For 17 crystals of space group Fm-3m, the minimum direct gap, density, effective electron mass and formation energy were calculated with PBEsol in VASP and are given in the table.

| crystal | minimum direct gap (eV) | density (g/cm³) | electron mass (mₑ) | formation energy (eV/atom) |
|---|---|---|---|---|
| LaNbSn2O6 | 1.19 | 6.01 | 0.26 | -2.064 |
| LuAl2BiO6 | 2.48 | 8.76 | 0.24 | -2.701 |
| Cs2LaAgCl6 | 3.65 | 3.81 | 0.78 | -1.898 |
| Cs2InAgF6 | 1.86 | 5.46 | 0.42 | -2.377 |
| KNa2InF6 | 4.68 | 2.86 | 0.60 | -2.508 |
| ZrSn2PbO6 | 1.74 | 7.24 | 0.26 | -1.599 |
| Sr2InPO6 | 1.40 | 6.07 | 0.26 | -2.411 |
| Rb2AgBiCl6 | 2.67 | 3.88 | 0.37 | -1.333 |
| ZnAg6Cl8 | 0.98 | 5.21 | 0.27 | -0.560 |
| Cs2ScInH6 | 1.04 | 3.90 | 0.79 | -0.147 |
| Ca2ScTaO6 | 3.12 | 5.22 | 0.53 | -3.180 |
| K3LaCl6 | 4.49 | 2.15 | 0.51 | -2.076 |
| CaTi2GeO6 | 1.95 | 4.46 | 0.55 | -2.660 |
| K2NbBiO6 | 0.49 | 5.84 | 0.25 | -1.914 |
| KInAg2F6 | 2.55 | 4.57 | 0.51 | -1.705 |
| CaSn2PbO6 | 1.54 | 7.25 | 0.23 | -1.822 |
| K2WSnO6 | 2.88 | 6.23 | 0.34 | -2.057 |

Crystals with a higher density tend to have a smaller effective electron mass. Compared with K3LaCl6, Cs2ScInH6 goes against the tendency. Its density is higher (3.90 g/cm³ against 2.15 g/cm³), but its effective electron mass is larger (0.79 mₑ against 0.51 mₑ).

The tendency likewise fails for Ca2ScTaO6 and Rb2AgBiCl6. With 5.22 g/cm³, Ca2ScTaO6 exceeds Rb2AgBiCl6 (3.88 g/cm³) in density, yet the effective electron mass of Ca2ScTaO6 (0.53 mₑ) is larger than that of Rb2AgBiCl6 (0.37 mₑ). With a density of 3.81 g/cm³, Cs2LaAgCl6 is close to Rb2AgBiCl6 at 3.88 g/cm³. The effective electron mass of Cs2LaAgCl6, 0.78 mₑ, differs clearly from the 0.37 mₑ of Rb2AgBiCl6.